Computed mean nearest-neighbour distance and work function, films with (0001) faces

The following table holds calculated mean nearest-neighbour distance and work function for 8 films with (0001) faces. We run all calculations with revPBE in SIESTA 5.4.2.

| crystal | crystal structure | film | mean nearest-neighbour distance (Å) | work function (eV) |
|---|---|---|---|---|
| Rh(0001) | hcp | 8.8 Å | 2.70 | 4.923 |
| CoCu2(0001) | P-3m1 | 6.3 Å | 2.54 | 4.725 |
| Ag2Au(0001) | CdI2 type | 7.2 Å | 2.97 | 4.393 |
| SnSb(0001) | – | 7 Å, Sn at the surface | 2.94 | 4.173 |
| InPb(0001) | – | 12 Å, In at the surface | 3.54 | 3.734 |
| Pb(0001) | – | 12 Å, Pb at the surface | 3.51 | 3.392 |
| LiPb(0001) | – | 12 Å, Li at the surface | 3.15 | 2.446 |
| NaPb(0001) | – | 12 Å, Na at the surface | 3.54 | 2.212 |

Most crystals that have a larger mean nearest-neighbour distance show a smaller work function. The tendency does not hold for InPb(0001) and LiPb(0001). With 3.54 Å against 3.15 Å, InPb(0001) has the larger mean nearest-neighbour distance, yet its work function (3.734 eV) is larger than that of LiPb(0001) (2.446 eV). Compare Pb(0001) and NaPb(0001): almost equal in mean nearest-neighbour distance (3.51 Å, 3.54 Å), they part clearly in work function (3.392 eV, 2.212 eV).